Elastic constant C11 and bulk modulus across crystals of space group R-3m

Here are 11 crystals of space group R-3m with their elastic constant C11 and bulk modulus. The values come from LDA calculations run in VASP.

| crystal | C11 (GPa) | bulk modulus (GPa) |
|---|---|---|
| ScInN2 | 409.03 | 210.5 |
| AlAgO2 | 326.18 | 187.6 |
| NaCoO2 | 366.60 | 169.9 |
| CuScO2 | 231.68 | 161.6 |
| NaInO2 | 243.29 | 109.8 |
| NaPF4 | 106.72 | 77.9 |
| Si3Sn | 147.88 | 77.9 |
| NaAsF4 | 129.22 | 74.9 |
| NaSbF4 | 126.73 | 63.1 |
| NaBiF4 | 128.17 | 58.8 |
| Ca2PI | 83.59 | 41.1 |

The elastic constant C11 runs from 83.59 GPa for Ca2PI up to 409.03 GPa for ScInN2. On the whole, elastic constant C11 goes up with bulk modulus: where the bulk modulus is higher, the elastic constant C11 tends to be higher too. NaPF4 and NaBiF4 go against this. NaPF4 has the higher bulk modulus of the two (77.9 GPa against 58.8 GPa), yet its elastic constant C11 is lower: 106.72 GPa against 128.17 GPa. Averaged over the 4 crystals that contain fluorine, the elastic constant C11 is 122.71 GPa. For the rest it is 258.32 GPa.